**Effective hole mass and band gap of crystals of four elements**

For 12 crystals of four elements, effective hole mass and band gap were calculated with r2SCAN, using the unnamed plane-wave code. The results are collected below. Structure relaxation had been done beforehand with r2SCAN+D3(BJ). Mean atomic mass follows from the formula alone and is not a result of the calculations.

| crystal | hole mass (mₑ) | band gap (eV) | mean atomic mass (u) |
|---|---|---|---|
| GeSn2Se5S (Cm) | 0.821 | 0.6 | 81.89 |
| NaHf2HO5 (Cm) | 1.575 | 3.5 | 51.22 |
| Al2GaB3N6 (P-6m2) | 0.530 | 1.3 | 20.01 |
| ZrSnSe2S2 (P3m1) | 0.353 | 0.9 | 72.00 |
| In8TeSe6S (Cm) | 0.235 | 0.8 | 97.00 |
| TiSnSe2S2 (P3m1) | 0.202 | 0.3 | 64.77 |
| BiSbTe2S (R3m) | 0.326 | 0.4 | 123.60 |
| HfSnSe2S2 (P3m1) | 0.346 | 0.9 | 86.54 |
| H4C9N2O (C2/m) | 1.925 | 1.7 | 9.76 |
| ZrHf2Te2S4 (C2/m) | 0.323 | 0.6 | 92.40 |
| GeSnSe2S2 (P3m1) | 0.484 | 0.3 | 68.90 |
| NaZr2HO5 (Cm) | 1.605 | 3.3 | 31.83 |

H4C9N2O and TiSnSe2S2 mark the two ends of the range in effective hole mass, with 1.925 mₑ and 0.202 mₑ. A larger effective hole mass tends to come with a lower mean atomic mass. The trend does not always hold. HfSnSe2S2 has a larger effective hole mass than TiSnSe2S2 (0.346 mₑ against 0.202 mₑ), yet its mean atomic mass is higher: 86.54 u compared with 64.77 u. With one element moving down its group, the effective hole mass does not change steadily in one direction (TiSnSe2S2 0.202 mₑ, ZrSnSe2S2 0.353 mₑ, HfSnSe2S2 0.346 mₑ).

Whether every crystal listed here can actually be made is not settled by these calculations. Some of them are known only on paper.